Each row is one of 7 point defects in crystals that contain rhodium. The columns give the defect formation energy and density of states near the Fermi level. These were calculated in VASP with PBE.

```
crystal	crystal structure	defect	defect formation energy (eV)	DOS within 0.4 eV of the Fermi level (states/eV per atom)
CoRh	R-3m	Co-on-Rh antisite, cell of 32 atoms	-0.16	1.4
RhIrO4	Cmmm	O vacancy (next to 1 Ir and 2 Rh), cell of 23 atoms	3.10	0.6
Al2CoRh	P4/mmm	Al vacancy, cell of 31 atoms	2.84	0.3
RhRu	R-3m	Ru vacancy, cell of 31 atoms	1.95	1.2
AlRhRu	I4mm	Rh vacancy, cell of 26 atoms	1.73	1.2
RhIr3O8	P2/m	N interstitial, cell of 25 atoms	4.01	0.5
RhPb2	I4/mcm	Rh vacancy, cell of 23 atoms	0.23	0.6
```

The largest value of the defect formation energy is 4.01 eV, for the N interstitial in RhIr3O8. The smallest is -0.16 eV, for the Co-on-Rh antisite in CoRh. The density of states near the Fermi level and the defect formation energy tend to move in opposite directions. A higher density of states near the Fermi level mostly goes with a lower defect formation energy. One exception is the Ru vacancy in RhRu. It has a higher density of states near the Fermi level than the Rh vacancy in RhPb2 (1.2 states/eV per atom against 0.6 states/eV per atom), but a higher defect formation energy (1.95 eV against 0.23 eV). Defect energies here are for neutral defects. Atoms come from or go to the pure elements.